# Computed Debye temperature, Young's modulus, density and linear thermal expansion coefficient at 300 K of selected crystals that contain lutetium

This section collects Debye temperature, Young's modulus, density and linear thermal expansion coefficient at 300 K for 12 crystals that contain lutetium. All values are my own PET-OMAD-S results from UPET 0.3.1.

```
crystal	structure	elastic Debye temperature (K)	Young's modulus (GPa)	density (g/cm³)	linear thermal expansion at 300 K (×10⁻⁶/K)
LuYV2O8	I-4m2	441.3	134.21	5.245	4.83
LuYP2O8	I-4m2	531.6	181.29	5.325	4.39
Lu2VAsO8	I-4m2	406.0	137.13	6.443	0.05
LuTi3N4	Pm-3m	696.6	393.40	7.667	5.64
LuY3Ni4Sb4	P-43m	322.4	140.86	7.896	11.41
Lu2ZrB6	R-3m	641.5	375.77	8.942	20.62
LuZn	CsCl type	236.0	95.32	9.929	13.86
LuYPt2Sb2	P-4m2	257.8	135.47	10.870	7.85
LuZrRu2	Heusler	315.8	177.88	11.300	8.37
LuPd	CsCl type	211.3	93.11	11.938	15.68
LuPtSi	Pnma	267.7	145.11	12.621	10.15
LuAu2	I4/mmm	199.5	111.26	16.192	15.08
```

I find the largest value of linear thermal expansion coefficient at 300 K for Lu2ZrB6, 20.62 ×10⁻⁶/K, and the smallest for Lu2VAsO8, 0.05 ×10⁻⁶/K. I see a general tendency for linear thermal expansion coefficient at 300 K and density to increase together. Lu2ZrB6 goes against this. Its linear thermal expansion coefficient at 300 K is larger than that of LuPtSi (20.62 ×10⁻⁶/K against 10.15 ×10⁻⁶/K), yet its density is lower (8.942 g/cm³ against 12.621 g/cm³). Mean linear thermal expansion coefficient at 300 K: 3.09 ×10⁻⁶/K for the 3 crystals that contain oxygen, 12.07 ×10⁻⁶/K for the rest.